**Shear modulus, mean nearest-neighbour distance, product of resistivity and mean free path and Drude plasma energy for a set of crystals of two elements**

The following table contains the shear modulus, mean nearest-neighbour distance, product of resistivity and mean free path and Drude plasma energy of 11 crystals of two elements. All values are calculated, using r2SCAN in the unnamed code.

```
crystal     structure  shear modulus (GPa)  mean nearest-neighbour distance (Å)  resistivity × mean free path (×10⁻¹⁶ Ω m²)  Drude plasma energy (eV)
LaZn        CsCl type                27.25                                 3.25                                       12.10                      4.76
ScIn3      Cu3Au type                25.34                                 3.18                                       10.69                      6.26
In2Cd    antifluorite                 6.17                                 2.98                                       10.23                      7.98
YPt3       Cu3Au type                78.24                                 2.90                                       10.96                      5.01
PtSb        NiAs type                34.48                                 2.77                                       10.85                      6.49
NbMo           P4/nmm                80.44                                 2.77                                        7.01                      7.98
PdSb        NiAs type                34.86                                 2.76                                       10.28                      6.85
TiMo3            P2/m                87.14                                 2.67                                        7.36                      6.52
AlCu             R-3m                49.66                                 2.59                                        7.98                      8.17
MoP2             C2/m               126.03                                 2.39                                       31.20                      2.65
MoH2         fluorite                97.52                                 1.90                                        5.80                      7.33
```

The highest shear modulus in the table belongs to MoP2, at 126.03 GPa. The lowest belongs to In2Cd, at 6.17 GPa. The mean nearest-neighbour distance and the shear modulus tend to move in opposite directions: where the mean nearest-neighbour distance is larger, the shear modulus is mostly lower.

Comparing LaZn with In2Cd gives a counterexample. The mean nearest-neighbour distance is larger for LaZn (3.25 Å against 2.98 Å), while the shear modulus is higher (27.25 GPa against 6.17 GPa). Another exception concerns YPt3 and PdSb. Of the two, YPt3 has the larger mean nearest-neighbour distance, 2.90 Å as opposed to 2.76 Å. Its shear modulus, however, is higher than that of PdSb, at 78.24 GPa against 34.86 GPa. The mean shear modulus is 97.78 GPa among the 4 crystals that contain molybdenum and 36.57 GPa among those that do not.